**Elastic constant C12, Debye temperature and longitudinal speed of sound of crystals of space group Pm-3m**

So what we're looking at is elastic constant C12, Debye temperature and longitudinal speed of sound for 18 crystals of space group Pm-3m, all calculated with PET-OMat-S in UPET.

| crystal | C12 (GPa) | elastic Debye temperature (K) | longitudinal speed of sound (km/s) |
|---|---|---|---|
| Se | 52.87 | 101.87 | 3.280 |
| CdSn3Te4 | 12.17 | 189.72 | 3.255 |
| Sr3AsBr3 | 7.30 | 224.65 | 3.748 |
| MnIr3N | 164.30 | 306.17 | 4.540 |
| Sc3AlGe | 7.00 | 396.06 | 6.011 |
| Ni4N | 133.59 | 434.81 | 5.979 |
| ZnNi3C | 118.64 | 435.76 | 6.023 |
| Mn3GaN | 93.56 | 459.74 | 5.688 |
| Sc3SnN | 56.69 | 462.09 | 6.203 |
| ZnRu3N | 143.08 | 488.72 | 6.316 |
| Hf4CN3 | 113.85 | 497.07 | 5.880 |
| Cr3GaN | 117.99 | 505.70 | 6.559 |
| Ta3MoC4 | 159.37 | 556.53 | 6.619 |
| Fe3GeC | 102.16 | 568.40 | 6.655 |
| Sc3GaC | 38.21 | 569.09 | 7.232 |
| GaFe3C | 92.41 | 580.87 | 6.705 |
| YB6 | 37.52 | 660.37 | 8.344 |
| CaB6 | −0.51 | 870.59 | 9.908 |

There's a tendency here. Where the Debye temperature is higher, the longitudinal speed of sound is usually higher as well. If you compare Mn3GaN with Sc3AlGe, it goes against the trend. Mn3GaN has the higher Debye temperature (459.74 K against 396.06 K), and still its longitudinal speed of sound (5.688 km/s) is lower than that of Sc3AlGe (6.011 km/s). There is another exception in Hf4CN3 and ZnNi3C. Of the two, Hf4CN3 has the higher Debye temperature, 497.07 K against 435.76 K, yet its longitudinal speed of sound is lower than that of ZnNi3C: 5.880 km/s compared with 6.023 km/s.